Crystals of space group I4/m: calculated lattice parameter c and mean nearest-neighbour distance

I calculated the lattice parameter c and mean nearest-neighbour distance of 6 crystals of space group I4/m with GFN1-xTB in tblite and list the results in the table below. The column of mean atomic masses reflects only the composition given by each formula, not the calculations.

| crystal | mean atomic mass (u) | c (Å) | mean nearest-neighbour distance (Å) |
|---|---|---|---|
| ZrTi4N5 | 35 | 4.22 | 2.0427 |
| Ti5CN4 | 31 | 4.20 | 2.0679 |
| Ti4O5 | 30 | 4.09 | 2.0421 |
| V5CN4 | 32 | 4.05 | 2.0013 |
| Nb5Se4 | 87 | 3.43 | 2.6498 |
| Nb5S4 | 66 | 3.34 | 2.5868 |

Nb5Se4 shows the largest mean nearest-neighbour distance in the table, 2.6498 Å, while V5CN4 shows the smallest, 2.0013 Å. In general, the mean atomic mass is higher where the mean nearest-neighbour distance is larger, although the trend is not strict. An exception is found for Ti5CN4 and ZrTi4N5: the mean nearest-neighbour distance of Ti5CN4 is larger (2.0679 Å against 2.0427 Å), yet its mean atomic mass is lower (31 u against 35 u).